**Computed values for germanium-doped crystals that contain carbon: distance to the site's neighbours, change in volume per atom and gap between filled and empty levels**

The table below lists the distance to the site's neighbours, change in volume per atom and gap between filled and empty levels of 6 germanium-doped crystals that contain carbon, all calculated with PBEsol in VASP 6.6.1.

| crystal | crystal structure | defect | mean distance to neighbours (Å) | change in volume (%) | gap between filled and empty levels (eV) |
|---|---|---|---|---|---|
| Si5PbC6 | Cm | Ge-doped, cell of 24 atoms | 2.01 | 1.044 | 0.67 |
| Si4SnC5 | Cm | Ge-doped, cell of 30 atoms | 1.98 | 0.946 | 1.01 |
| Si2CN4 | Aea2 | Ge-doped, cell of 28 atoms | 1.66 | -2.440 | 2.66 |
| Si3C5 | P-43m | Ge-doped, cell of 64 atoms | 1.92 | 2.512 | 0.62 |
| C | diamond | Ge-doped, cell of 54 atoms | 1.77 | 3.671 | 3.54 |
| Y3TlC | Pm-3m | Ge-doped, cell of 40 atoms | 3.41 | -0.783 | 0.00 |

The distance to the site's neighbours tends to run against the gap between filled and empty levels. Crystals whose gap between filled and empty levels is larger mostly show a smaller distance to the site's neighbours, though not in every case. The tendency does not hold for Ge-doped Si5PbC6 and Ge-doped Si3C5. Here the crystal with the larger gap between filled and empty levels, Ge-doped Si5PbC6 (0.67 eV against 0.62 eV), has the larger distance to the site's neighbours: 2.01 Å against 1.92 Å. The gap between filled and empty levels spans a range from 0.00 eV for Ge-doped Y3TlC up to 3.54 eV for Ge-doped C.